The table lists bulk modulus and band gap for 11 crystals that contain carbon. I calculated every value with rVV10, running the unnamed code.

| crystal | bulk modulus (GPa) | band gap (eV) |
|---|---|---|
| CS2 (rutile) | 7.6 | 2.6 |
| HgH4C3NCl2 (P-1) | 15.0 | 2.5 |
| HgH4C3Br2N (P-1) | 13.7 | 2.2 |
| HgH4C3NF2 (P-1) | 28.4 | 2.2 |
| CuC2N3 (Cmcm) | 19.4 | 2.1 |
| ZnCN2 (R-3m) | 112.2 | 1.9 |
| TeH3C4 (P2_1/c) | 12.8 | 1.7 |
| H16C11S2 (P-1) | 14.4 | 1.6 |
| SnAs2H22C16Br6F2 (P-1) | 10.6 | 1.6 |
| NiH12C12N2Cl4 (P-1) | 20.8 | 0.6 |
| Te2H16C11 (P-1) | 13.3 | 0.2 |

ZnCN2 has the highest bulk modulus in the table, at 112.2 GPa, and CS2 the lowest, at 7.6 GPa. I can't see any clear relation between the band gap and the bulk modulus in this table. The 8 crystals that contain hydrogen have a mean bulk modulus of 16.1 GPa, and the others one of 46.4 GPa. Whether all of these crystals can be made is not something these calculations tell us. Some are known only on paper.